Table of density, longitudinal speed of sound and elastic constant C11 for crystals that contain calcium

The density, longitudinal speed of sound and elastic constant C11 reported here for 16 crystals that contain calcium are calculated values. I obtained them with MACE-MPA-0, as implemented in MACE, and list them in the table.

| crystal | structure | density (g/cm³) | longitudinal speed of sound (km/s) | C11 (GPa) |
|---|---|---|---|---|
| Ba2CaHf3O9 | P4/mmm | 7.6 | 6.1 | 313.0 |
| BaCaHf2O6 | Fm-3m | 7.3 | 6.3 | 325.4 |
| SrCaHf2O6 | Fm-3m | 6.9 | 6.5 | 341.5 |
| Ca2GaOsO6 | Fm-3m | 6.1 | 6.4 | 258.9 |
| CaAl2PbO6 | P4/mmm | 6.0 | 5.9 | 204.8 |
| SrCaRu2O6 | Fm-3m | 5.7 | 6.5 | 237.5 |
| SrCaRh3O8 | R3m | 5.3 | 5.4 | 175.4 |
| CaLaAlO4 | I4mm | 5.2 | 7.3 | 260.1 |
| BaCaZr2O6 | Fm-3m | 5.1 | 7.3 | 305.9 |
| CaCuO2 | P4/mmm | 4.7 | 6.8 | 275.9 |
| CaTiTeO2 | P4/mmm | 4.5 | 5.1 | 211.5 |
| CaLiZn2 | F-43m | 3.9 | 3.5 | 54.7 |
| CaZrSO2 | P4/mmm | 3.7 | 6.0 | 267.3 |
| CaBe6CdS8 | P-42m | 2.7 | 6.1 | 103.6 |
| CaMg9Fe2 | P6/mmm | 2.4 | 5.1 | 73.0 |
| SrCa3 | Cu3Au type | 1.9 | 3.6 | 18.3 |

The calculated elastic constant C11 is lowest for SrCa3, with 18.3 GPa, and highest for SrCaHf2O6, with 341.5 GPa. As a rule, though not without exception, a crystal with a higher elastic constant C11 also has a higher longitudinal speed of sound here. The trend breaks down for BaCaHf2O6 relative to CaLaAlO4. Its elastic constant C11 is higher, at 325.4 GPa against 260.1 GPa, but its longitudinal speed of sound is lower, at 6.3 km/s against 7.3 km/s. A further exception is found for Ba2CaHf3O9 and SrCaRu2O6: Ba2CaHf3O9 has the higher elastic constant C11 (313.0 GPa against 237.5 GPa), yet its longitudinal speed of sound of 6.1 km/s is lower than the 6.5 km/s of SrCaRu2O6. Splitting the table, the 12 crystals that contain oxygen average 264.8 GPa in elastic constant C11, while the others average 62.4 GPa.